# Table of defect formation energy and density of states near the Fermi level for point defects in crystals that contain carbon

Using Quantum ESPRESSO 7.5 and PBEsol, we calculated the defect formation energy and density of states near the Fermi level for 12 point defects in crystals that contain carbon, and the table shows the results.

| crystal | crystal structure | defect | defect formation energy (eV) | DOS within 0.4 eV of the Fermi level (states/eV per atom) |
|---|---|---|---|---|
| Ti4In2CN | P-3m1 | In vacancy, cell of 31 atoms | 2.46 | 0.53 |
| TiNbAlC | P-3m1 | C vacancy (next to 6 Ti), cell of 31 atoms | 3.13 | 0.44 |
| MoSiC2 | R3m | Mo interstitial, cell of 29 atoms | 2.12 | 0.41 |
| TaC | P6_3mc | Ta interstitial, cell of 33 atoms | 2.71 | 0.40 |
| Ti4CN3 | Cmmm | C-on-N antisite (site 1 of 2), cell of 32 atoms | 2.00 | 0.34 |
| TaSiC2 | P6_3mc | Si-on-Ta antisite, cell of 32 atoms | −0.05 | 0.33 |
| Zr2Hf2CN3 | Imm2 | N vacancy (site 1 of 3), cell of 31 atoms | 3.85 | 0.30 |
| ZrHfC2 | R-3m | Zr vacancy, cell of 27 atoms | 9.53 | 0.30 |
| HfTaNbC3 | Imm2 | C vacancy (site 2 of 3), cell of 29 atoms | 0.78 | 0.29 |
| Hf3TiC2N2 | R3m | N-on-C antisite (next to 3 Hf and 3 Ti), cell of 32 atoms | −1.86 | 0.27 |
| HfTi2CN2 | P3m1 | Ti vacancy (next to 3 C and 3 N), cell of 23 atoms | 6.04 | 0.25 |
| ZrHfAl4C5 | R3m | C vacancy (site 5 of 5), cell of 32 atoms | 0.27 | 0.08 |

Of all the crystals here, the In vacancy in Ti4In2CN has the highest density of states near the Fermi level (0.53 states/eV per atom) and the C vacancy in ZrHfAl4C5 the lowest (0.08 states/eV per atom). Knowing the density of states near the Fermi level of a crystal here tells you little about its defect formation energy. Defect energies here describe neutral defects, where atoms are exchanged with the pure elements.